Calculation record: density, volume per atom and formation energy of crystals of space group P2_1/m

For 8 crystals of space group P2_1/m, the density, volume per atom and formation energy were calculated with PBEsol, using Quantum ESPRESSO, and are listed below.

| crystal | density (g/cm³) | volume per atom (Å³) | formation energy (eV/atom) |
|---|---|---|---|
| Ta3VC4 | 12.8 | 10.449 | -0.6319 |
| VMoGe4 | 8.0 | 15.167 | -0.2260 |
| Ni2SiGe | 7.3 | 12.450 | -0.4653 |
| TiPdSi2 | 6.0 | 14.682 | -0.5581 |
| WMoO6 | 5.6 | 13.937 | -2.0800 |
| ZrSiO4 | 4.7 | 10.725 | -3.0590 |
| KIO3 | 3.8 | 18.837 | -1.0353 |
| NaLi2F3 | 2.7 | 9.653 | -2.8360 |

Crystals with a higher density tend to have a higher formation energy. The tendency does not hold for Ta3VC4 compared with Ni2SiGe. Although the density of Ta3VC4 is higher, at 12.8 g/cm³ against 7.3 g/cm³, its formation energy of -0.6319 eV/atom is lower than the -0.4653 eV/atom of Ni2SiGe. Averaged over the 3 crystals that contain oxygen, the formation energy is -2.0581 eV/atom. For the remaining crystals it is -0.9435 eV/atom.